# Computed transverse speed of sound and elastic constant C11 of crystals that contain tin

This memo covers 11 crystals that contain tin. For each one the table gives transverse speed of sound and elastic constant C11, as calculated with PBEsol in the unnamed plane-wave code.

| crystal | structure | transverse speed of sound (km/s) | C11 (GPa) |
|---|---|---|---|
| SiSn5 | P-3m1 | 2.071 | 78.5 |
| Ge3Sn | P-4m2 | 2.572 | 109.5 |
| Ti2SnPbO6 | P4/mmm | 3.646 | 318.7 |
| SnPb3Te2Se2 | R3m | 1.920 | 86.8 |
| GeSnS2 | R-3m | 2.874 | 116.4 |
| SnPb6S7 | R-3m | 2.116 | 101.7 |
| Zr6AlSnC2 | Fm-3m | 2.932 | 244.9 |
| Ag2AuSn | P-3m1 | 1.384 | 120.2 |
| SnS | rock salt | 2.468 | 154.4 |
| Ba3ZrSn2O9 | P-3m1 | 3.723 | 281.5 |
| Hg2GeSnAs4 | I-4 | 1.935 | 81.3 |

- In most cases a higher transverse speed of sound goes along with a higher elastic constant C11.
- SiSn5 goes against this: its transverse speed of sound is higher than that of Ag2AuSn (2.071 km/s against 1.384 km/s), yet its elastic constant C11 is lower (78.5 GPa against 120.2 GPa).
- Another exception is GeSnS2 compared with SnS. GeSnS2 has the higher transverse speed of sound (2.874 km/s against 2.468 km/s), yet its elastic constant C11 of 116.4 GPa is lower than the 154.4 GPa of SnS.
- Of all the crystals listed, Ti2SnPbO6 has the highest elastic constant C11 (318.7 GPa) and SiSn5 the lowest (78.5 GPa).